Below are band gap, electron affinity and ionisation energy for 14 films that contain gallium. Every value comes from WC calculations done in GPAW 26.7.0. For the structures, a prior PBEsol relaxation was used.

```
crystal,crystal structure,film,band gap (eV),electron affinity (eV),ionisation energy (eV)
Ga2O3(100),C2/m,11.9 Å,2.11,5.1,7.246
GaCl2(001),Pnna,14.2 Å,3.66,3.2,6.814
GaInS2(100),Pmn2_1,7.5 Å,1.39,4.4,5.825
GaAlN2(11-20),R3m,9.4 Å,2.11,3.6,5.760
Al2GaP3(100),Imm2,5.8 Å,0.38,5.2,5.575
Ga2InP3(010),Imm2,5.9 Å,0.18,5.2,5.361
Ga3As2P(100),Pmn2_1,5.9 Å,0.22,4.9,5.152
Ga3InSbAs3(010),Cm,4.2 Å,1.42,3.7,5.130
GaIn2As2P(010),Cm,6.2 Å,0.42,4.6,5.010
Ga2HgSe2(010),–,"9 Å, Se at the surface",0.81,4.2,4.979
AlGaPN(11-20),P3m1,8.6 Å,1.09,3.9,4.970
GaInSb2(11-20),P3m1,4.5 Å,1.32,3.6,4.933
GaBSb2(11-20),R3m,4.0 Å,0.99,3.9,4.909
GaInBiSb(11-20),R3m,9.1 Å,0.43,3.9,4.367
```

Those that contain phosphorus, 5 in number, average an electron affinity of 4.8 eV. For the other crystals the mean is 4.0 eV. As a rule, though with exceptions, the electron affinity is smaller in crystals whose band gap is larger. Not every pair follows the tendency. The band gap of Ga2O3(100) is larger than that of GaInBiSb(11-20) (2.11 eV versus 0.43 eV), while its electron affinity of 5.1 eV is larger than the 3.9 eV of GaInBiSb(11-20).